## Calculated elastic constant C12, density and shear modulus of crystals of space group Pm-3m

Calculations with SevenNet-0 in SevenNet 0.13.0 supplied the elastic constant C12, density and shear modulus shown below for 12 crystals of space group Pm-3m.

```
crystal	C12 (GPa)	density (g/cm³)	shear modulus (GPa)
Ga3AlN4	260.7	6.5	107
As	-5.0	6.1	48
Lu3PbS4	31.4	8.3	16
Fe13Sn3	111.2	8.5	19
TaNb3C4	151.9	9.3	136
Sn	7.6	6.7	18
Sb	7.1	6.7	24
Sc3AlN4	132.3	4.2	122
Gd3ZnC	37.8	7.6	34
Fe13Si3	162.1	7.5	54
ZnCo3C	145.6	8.1	78
Sr3PbF8	40.6	5.0	28
```

Of the crystals listed, TaNb3C4 has the highest shear modulus, at 136 GPa, and Lu3PbS4 the lowest, at 16 GPa. On the whole, the elastic constant C12 is higher where the shear modulus is higher. The tendency does not hold for As and Fe13Sn3. With a shear modulus of 48 GPa, As exceeds Fe13Sn3 (19 GPa), while its elastic constant C12 of −5.0 GPa is lower than the 111.2 GPa of Fe13Sn3. A further exception is found in Sc3AlN4 and Fe13Si3. Although the shear modulus of Sc3AlN4 is higher, at 122 GPa compared with 54 GPa, its elastic constant C12 (132.3 GPa) is lower than that of Fe13Si3 (162.1 GPa).